# Calculated shear modulus and elastic constant C12 for crystals that contain nickel

Using MACE 0.3.16 with MACE-MPA-0, the shear modulus and elastic constant C12 were calculated for 12 crystals that contain nickel. The table below shows what came out. Unlike the other columns, the mean atomic mass needs no calculation of this kind. We can work it out from the formula alone.

```
crystal,structure,shear modulus (GPa),C12 (GPa),mean atomic mass (u)
Al2Ni3Cu,P4/mmm,55.20,158.40,48.9
TiTaNi4,F-43m,91.97,157.25,77.3
Ga2Fe3Co3Ni2,P4mm,77.14,151.11,60.1
Ni6Pd,R-3,83.26,148.04,65.5
NbNi4P2,P4_2/mnm,77.30,142.22,55.7
Ni2MoSi3,R3m,48.42,135.68,49.6
TiNi,CsCl type,21.32,134.70,53.3
ZnNi3C,Pm-3m,69.48,109.73,50.7
InNiAg,P3m1,23.88,92.92,93.8
Zn3Ni2Cu,P4/mmm,48.35,75.69,62.8
La2CoNiTe6,R-3,18.39,60.43,116.1
NiBi2,P31m,13.95,33.87,158.9
```

Of all the crystals in the table, Al2Ni3Cu has the highest elastic constant C12, at 158.40 GPa, and NiBi2 has the lowest elastic constant C12, at 33.87 GPa. As a rule, crystals with a higher elastic constant C12 also have a higher shear modulus, though the rule does not hold in every case.

We can see an exception when we compare Al2Ni3Cu with Ni6Pd. Al2Ni3Cu has the higher elastic constant C12 (158.40 GPa against 148.04 GPa), and yet its shear modulus of 55.20 GPa is lower than the 83.26 GPa of Ni6Pd. For Al2Ni3Cu the elastic constant C12 is 158.40 GPa, and for TiTaNi4 it is 157.25 GPa, which is very close. The shear modulus of the two is not close at all: 55.20 GPa compared with 91.97 GPa.